The table holds 9 crystals of three elements with their volume per atom, minimum optical phonon frequency and maximum zone-centre phonon frequency without LO shift, all calculated with PET-OMat-S using UPET.

```
crystal,volume per atom (Å³),min. optical phonon at Γ (cm⁻¹),"max. phonon at Γ, no LO shift (cm⁻¹)"
ScB4P5 (R3m),13.52,-72.4,771
MgNi3O4 (Pm-3n),9.77,-264.6,624
TaRu3N4 (P-3m1),10.93,-170.4,549
HfTiSi2 (Pmmm),16.24,-59.0,356
Ti2TaAl6 (C222),16.81,-89.5,335
Fe2NiPd (P3m1),12.62,-70.8,284
Sc3V3Bi2 (Amm2),20.36,35.5,255
Ni2HgSn (P-3m1),17.55,37.1,242
Cd2SeS (P4/mmm),22.31,31.0,188
```

As a rough rule, a larger volume per atom comes with a higher minimum optical phonon frequency in these crystals. One exception is Ti2TaAl6: its volume per atom is larger than that of Fe2NiPd (16.81 Å³ against 12.62 Å³), yet its minimum optical phonon frequency is lower (-89.5 cm⁻¹ against -70.8 cm⁻¹).

A note on the phonon frequencies: I list imaginary frequencies as negative numbers. Where one appears, the structure is not stable in this form.